Formation energy, net spin moment per atom and volume per atom of crystals of space group P-62m, calculated

The table gives formation energy, net spin moment per atom and volume per atom of 11 crystals of space group P-62m. These are calculated values, obtained with PBE in VASP 6.6.1. The mean atomic mass is not a calculated result. It follows from the formula.

| crystal | formation energy (eV/atom) | net moment per atom (μB) | mean atomic mass (u) | volume per atom (Å³) |
|---|---|---|---|---|
| LaMg4Ni | -0.15 | 0.00 | 49.14 | 22.6 |
| Mg12NiSi4Ge | -0.10 | 0.00 | 29.74 | 19.3 |
| Na3Al9FeSi5 | -0.07 | 0.00 | 28.23 | 17.6 |
| YCo2NiSn2 | -0.30 | 0.16 | 83.81 | 17.4 |
| MnAgP | 0.16 | 1.41 | 64.59 | 16.4 |
| Zr3Mn3SiGe2 | -0.63 | 0.81 | 67.98 | 16.4 |
| Li3Al9CoSi5 | -0.17 | 0.00 | 25.72 | 16.1 |
| PdRuSi | -0.40 | 0.11 | 78.52 | 14.2 |
| TiCoGe | -0.59 | 0.08 | 59.81 | 13.8 |
| ZrCrNi2B2 | -0.43 | 0.20 | 47.04 | 10.8 |
| FeNiIr2C2 | 0.58 | 0.49 | 87.17 | 10.6 |

The trend is positive. Crystals whose mean atomic mass is higher usually show a larger net spin moment per atom. YCo2NiSn2 and MnAgP do not fit. With 83.81 u against 64.59 u, YCo2NiSn2 has the higher mean atomic mass. Its net spin moment per atom, 0.16 μB, is nonetheless smaller than that of MnAgP, 1.41 μB.